The table below lists the lattice parameter b, transverse speed of sound and lattice parameter a of 8 crystals of space group Immm that contain sulfur, as calculated with PET-MAD-S 1.6 in UPET.

```
crystal   b (Å)  transverse speed of sound (km/s)   a (Å)
GaIn2S3  5.5666                             2.277  3.8910
Cd3Se2S  5.6091                             2.210  3.9566
Y3SeS2   5.6109                             2.698  3.9521
Cd5Se4S  5.6379                             2.161  3.9814
Sn3Se2S  5.9688                             1.670  4.2147
Pb3Se2S  6.1202                             1.737  4.3201
Pb5Se4S  6.1472                             1.701  4.3401
Ba2SrS3  6.3117                             2.702  4.4425
```

In general, the larger the lattice parameter b, the larger the lattice parameter a, with some exceptions. The comparison of Y3SeS2 with Cd3Se2S runs against this tendency. Although the lattice parameter b of Y3SeS2 is larger, at 5.6109 Å compared with 5.6091 Å, its lattice parameter a of 3.9521 Å is smaller than the 3.9566 Å of Cd3Se2S. Among all entries, the lattice parameter a is largest for Ba2SrS3, with 4.4425 Å, and smallest for GaIn2S3, with 3.8910 Å.